We calculated the minimum direct gap, ionisation energy, surface energy and electron affinity of 6 films that contain oxygen with PBE, running the calculations in Quantum ESPRESSO. The table gathers the results.

```
crystal       crystal structure    film  minimum direct gap (eV)  ionisation energy (eV)  surface energy (J/m²)  electron affinity (eV)
NbVO5(010)                   Cm   3.7 Å                      2.3                    6.86                    0.4                     4.6
ZrGeO4(100)                Cmmm   6.6 Å                      1.7                    7.86                    0.5                     6.2
Ga2O3(001)                 C2/m   5.7 Å                      1.3                    6.78                    0.7                     5.5
ZnBe3O4(010)               Amm2  17.0 Å                      2.7                    6.54                    1.1                     4.0
ScGaO3(100)                Pnma   8.1 Å                      2.5                    6.26                    1.3                     3.8
MgZnO2(010)                C2/m   4.6 Å                      0.2                    4.50                    1.8                     4.3
```

The largest electron affinity belongs to ZrGeO4(100) (6.2 eV), the smallest to ScGaO3(100) (3.8 eV). As a rough rule, crystals with a larger electron affinity also tend to have a higher ionisation energy. Ga2O3(001) and NbVO5(010) run against this tendency. Ga2O3(001) has the larger electron affinity of the two (5.5 eV and 4.6 eV), while its ionisation energy is lower (6.78 eV and 6.86 eV).